## Table of crystals of space group I-4m2 that contain carbon with their density and volume per atom

Calculations with LDA, run in VASP, provide the density and volume per atom of the 10 crystals of space group I-4m2 that contain carbon in the table below. The formula alone fixes the mean atomic mass, so this column does not depend on the calculations.

| crystal | density (g/cm³) | mean atomic mass (u) | volume per atom (Å³) |
|---|---|---|---|
| Hf4CN | 13.34 | 123.33 | 15.350 |
| VWC | 11.94 | 82.26 | 11.442 |
| TiWC | 10.84 | 81.24 | 12.441 |
| Hf2Ti2CN | 9.52 | 79.79 | 13.919 |
| VMoC | 7.71 | 52.97 | 11.411 |
| NbVC | 6.88 | 51.95 | 12.530 |
| TiNbCN | 6.88 | 41.70 | 10.068 |
| GeSn3C2 | 6.57 | 75.46 | 19.062 |
| TiSi2C3 | 3.52 | 23.34 | 11.017 |
| SiC | 3.20 | 20.05 | 10.417 |

When we move to crystals whose volume per atom is larger, the mean atomic mass mostly becomes higher too. GeSn3C2 runs against this tendency: its volume per atom is larger than that of VWC (19.062 Å³ against 11.442 Å³), yet its mean atomic mass is lower (75.46 u against 82.26 u). Of all entries, GeSn3C2 has the largest volume per atom, at 19.062 Å³, and TiNbCN the smallest volume per atom, at 10.068 Å³.